# Calculated density and mean nearest-neighbour distance for crystals of space group P4mm

This table holds calculated density and mean nearest-neighbour distance for 12 crystals of space group P4mm. The method was SevenNet-0, and the program SevenNet 0.13.0.

```
crystal    density (g/cm³)  mean nearest-neighbour distance (Å)
TiZnBi2O6             7.39                               1.9833
PbTiO3                7.06                               1.9935
ZrTiPb2O6             7.50                               2.0518
SrTi2PbO6             6.43                               2.0603
SrZr2PbO6             6.33                               2.1743
SrHf2PbO6             8.64                               2.1804
CaTiS3                2.57                               2.4040
Fe3Co3Ni4             8.79                               2.4665
Fe2SeI2O              5.53                               2.4892
CaSnS3                3.20                               2.5501
Th2SeSO2              8.97                               2.6259
ZrNbZn2               7.40                               2.7940
```

A plot of the mean nearest-neighbour distance against the density for these crystals would show no clear trend. The series SrTi2PbO6 2.0603 Å, SrZr2PbO6 2.1743 Å, SrHf2PbO6 2.1804 Å replaces one element by the next heavier member of its group each time. The mean nearest-neighbour distance increases at every step. The mean nearest-neighbour distance ranges from 1.9833 Å for TiZnBi2O6 to 2.7940 Å for ZrNbZn2. The density of TiZnBi2O6 is 7.39 g/cm³ and that of ZrNbZn2 is 7.40 g/cm³, almost equal. Their mean nearest-neighbour distance, however, differs clearly: 1.9833 Å against 2.7940 Å.